# Crystals that contain selenium: effective hole mass and band gap

We ran GLLB-SC in GPAW 26.7.0 on 8 crystals that contain selenium. What came out is the effective hole mass and band gap you see in the table. Before these runs, the structures had already been relaxed, using HSE06+D3. Everything is calculated except the mean atomic mass. That one you read off the formula.

```
crystal    structure  mean atomic mass (u)  hole mass (mₑ)  band gap (eV)
H3SeC4        P2_1/c                    16             3.7            3.7
PH2SeC8F3        P-1                    18             2.8            2.3
SeCO             R3m                    36             2.9            6.4
GaSe           P-6m2                    74             0.4            1.8
SnSe2         P6_3mc                    92             0.5            1.3
HfSe2      CdI2 type                   112             0.3            1.2
Bi4P2Se3       P-3m1                   126             0.4            0.8
Bi4Sb2Se3      P-3m1                   146             0.2            0.9
```

The effective hole mass and the mean atomic mass mostly pull in opposite directions. The crystals with the larger effective hole mass tend to have the lower mean atomic mass. The trend isn't perfect. Compare SeCO with PH2SeC8F3. Effective hole mass: 2.9 mₑ and 2.8 mₑ. Mean atomic mass: 36 u and 18 u. So SeCO has the larger effective hole mass, but its mean atomic mass is higher.